For each of 6 films that contain tin, the mean nearest-neighbour distance and density of states near the Fermi level were calculated using RPBE as implemented in SIESTA 5.4.2, and the results are collected in the following table.

```
crystal           crystal structure                     film  mean nearest-neighbour distance (Å)  DOS within 0.2 eV of the Fermi level (states/eV per atom)
CuAuSn8(010)                   C222                   17.7 Å                                 2.85                                                       0.54
CuAg2Sn(100)                   Pmmn                    9.4 Å                                 2.88                                                       0.30
Al3Ni5Sn2(110)                    –  10 Å, Sn at the surface                                 2.48                                                       0.60
Ga3Au4Sn(001)                     –  13 Å, Sn at the surface                                 2.70                                                       0.49
Ni2Pd2Si3Sn(010)                  –  11 Å, Sn at the surface                                 2.41                                                       0.43
CoNi3Si3Sn(100)                   –   8 Å, Sn at the surface                                 2.32                                                       0.40
```

Al3Ni5Sn2(110) shows the highest density of states near the Fermi level of all entries, 0.60 states/eV per atom. At the other end of the range lies CuAg2Sn(100), with 0.30 states/eV per atom. Within this set, the density of states near the Fermi level shows no systematic dependence on the mean nearest-neighbour distance.